### Crystals of four elements: volume per atom, formation energy and density

The table lists volume per atom, formation energy and density for 20 crystals of four elements. All values were calculated with SevenNet-l3i5+D3(BJ) in SevenNet.

```
crystal,volume per atom (Å³),formation energy (eV/atom),density (g/cm³)
Sc8AlGaN10 (R-3m),10.7,-1.83,4.61
Li2TaOF5 (P3_1),11.0,-3.13,5.14
Si3Ge2SnN8 (Pm),11.9,-0.55,4.58
MgSc2PbO6 (Imm2),12.3,-2.53,5.66
SrTi2PbO6 (Amm2),12.4,-2.80,6.54
Y4Hf3TiO14 (R-3m),12.7,-3.57,6.90
Sr2TiSnO6 (I4/m),12.7,-2.79,5.71
Sr2TiSnO6 (P4/mmm),12.8,-2.77,5.67
ZrTiPb2O6 (R3m),13.7,-2.42,7.90
Sr2ZrHfO6 (I4/m),13.9,-3.40,6.46
SrHf2PbO6 (P4/mmm),14.1,-3.03,8.84
Ba2ZrSnO6 (P4/mmm),14.8,-2.83,6.52
Ba2SnPbO6 (Fm-3m),15.4,-2.04,7.54
AgCSN (P2_1/m),18.3,0.23,3.76
TiPtSe2S2 (Pm),19.3,-0.83,6.66
Al4GaAsP4 (I-4),20.7,-0.53,3.03
Al3Ga5As4P4 (Cm),21.3,-0.42,4.15
Hf2PS2Cl (Pm),22.0,-1.43,6.12
Ga4TeSeS2 (P3m1),24.8,-0.53,4.60
Ga3InSe3S (P3m1),25.1,-0.55,4.90
```

The density and the formation energy tend to move in opposite directions. Crystals with a higher density mostly have a lower formation energy. Ba2SnPbO6 and Li2TaOF5 form an exception. Ba2SnPbO6 has a higher density (7.54 g/cm³ against 5.14 g/cm³). Its formation energy is higher all the same (-2.04 eV/atom against -3.13 eV/atom).